Calculations with PET-MAD-S 1.6, carried out in UPET, provide the densities of the 9 crystals of four elements listed in the table below. It should be kept in mind that the mean atomic mass follows from the formula and is therefore not an outcome of the calculations.

```json
[
  {"crystal": "KZr2BiO6", "structure": "Fm-3m", "mean atomic mass (u)": 52.65, "density (g/cm³)": 6.19},
  {"crystal": "Zn3Cd4Te6Se", "structure": "Cm", "mean atomic mass (u)": 106.45, "density (g/cm³)": 5.66},
  {"crystal": "NaLaZr2O6", "structure": "P4/mmm", "mean atomic mass (u)": 44.03, "density (g/cm³)": 5.23},
  {"crystal": "GeSnSb4Te8", "structure": "Cm", "mean atomic mass (u)": 121.37, "density (g/cm³)": 5.90},
  {"crystal": "K2TaNbO6", "structure": "Amm2", "mean atomic mass (u)": 44.80, "density (g/cm³)": 5.76},
  {"crystal": "Si4Ge4PbC", "structure": "Imm2", "mean atomic mass (u)": 62.21, "density (g/cm³)": 5.02},
  {"crystal": "Ag3SeNO3", "structure": "R3c", "mean atomic mass (u)": 58.07, "density (g/cm³)": 6.49},
  {"crystal": "Cs2SnI3Br3", "structure": "R3m", "mean atomic mass (u)": 111.66, "density (g/cm³)": 4.51},
  {"crystal": "TaNb2VN4", "structure": "P3m1", "mean atomic mass (u)": 59.22, "density (g/cm³)": 9.52}
]
```

- The density ranges from 4.51 g/cm³ for Cs2SnI3Br3 to 9.52 g/cm³ for TaNb2VN4.
- There is no evident relation in this table between the density of a crystal and its mean atomic mass.
- Zn3Cd4Te6Se and K2TaNbO6 have nearly the same density (5.66 g/cm³ and 5.76 g/cm³), yet their mean atomic mass differs clearly (106.45 u against 44.80 u).